# Results for crystals of four elements: band gaps

The calculations used PW91 as implemented in GPAW. They were carried out for 6 crystals of four elements. The table gives the resulting band gaps. The geometries come from a prior relaxation with LDA. The mean atomic mass depends only on the formula. It is not an output of the calculations.

| crystal | mean atomic mass (u) | band gap (eV) |
|---|---|---|
| Sr2HfTiO6 (P4mm) | 49.76 | 2.7 |
| Mn2Al2SnPb (P4mm) | 81.62 | 0.0 |
| AlGa6InAs8 (I-42m) | 72.47 | 0.7 |
| Al3Ga3Sb5P (P3m1) | 77.49 | 0.1 |
| NaTaSO2 (P4/mmm) | 53.60 | 1.3 |
| SrTaSeO2 (P4/mmm) | 75.91 | 0.0 |

Where the band gap is larger, the mean atomic mass is mostly lower. Compare Al3Ga3Sb5P with SrTaSeO2. Al3Ga3Sb5P has the larger band gap of the two, 0.1 eV against 0.0 eV. Its mean atomic mass is still higher, 77.49 u against 75.91 u. This pair is an exception. The mean band gap is 1.3 eV for the 3 crystals that contain oxygen. For the rest it is 0.3 eV. PW91 usually gives band gaps below the measured values.